For this exercise we take 11 crystals that contain palladium and tabulate their minimum optical phonon frequency and transverse speed of sound. Every value was calculated with PET-OMat-S, using UPET.

<table>
<tr><th>crystal</th><th>structure</th><th>min. optical phonon at Γ (cm⁻¹)</th><th>transverse speed of sound (km/s)</th></tr>
<tr><td>PdRu4</td><td>P-3m1</td><td>41</td><td>3.26</td></tr>
<tr><td>MnFe2Ni8Pd</td><td>P4mm</td><td>105</td><td>3.16</td></tr>
<tr><td>NiPdPtRu3</td><td>Pmm2</td><td>99</td><td>3.01</td></tr>
<tr><td>Fe2PdRu</td><td>Pmmm</td><td>104</td><td>2.97</td></tr>
<tr><td>Co2NiPd</td><td>P2_1/m</td><td>98</td><td>2.92</td></tr>
<tr><td>TiCoPd3Si10</td><td>R3m</td><td>39</td><td>2.85</td></tr>
<tr><td>ZrPdSi2</td><td>Pmn2_1</td><td>96</td><td>2.82</td></tr>
<tr><td>MnFeNi3Pd3</td><td>P-4m2</td><td>108</td><td>2.70</td></tr>
<tr><td>PdIr3Si3Ge</td><td>Pm</td><td>77</td><td>2.57</td></tr>
<tr><td>CoPd2Pt</td><td>P2/m</td><td>58</td><td>2.28</td></tr>
<tr><td>Pd3Pt2IrSi3</td><td>Pm</td><td>46</td><td>2.06</td></tr>
</table>

The highest transverse speed of sound in the table belongs to PdRu4, at 3.26 km/s, and the lowest to Pd3Pt2IrSi3, at 2.06 km/s. No clear tendency links the minimum optical phonon frequencies to the transverse speeds of sound of these crystals. Of the crystals listed, 3 contain platinum. Their mean transverse speed of sound is 2.45 km/s, against 2.91 km/s for the others.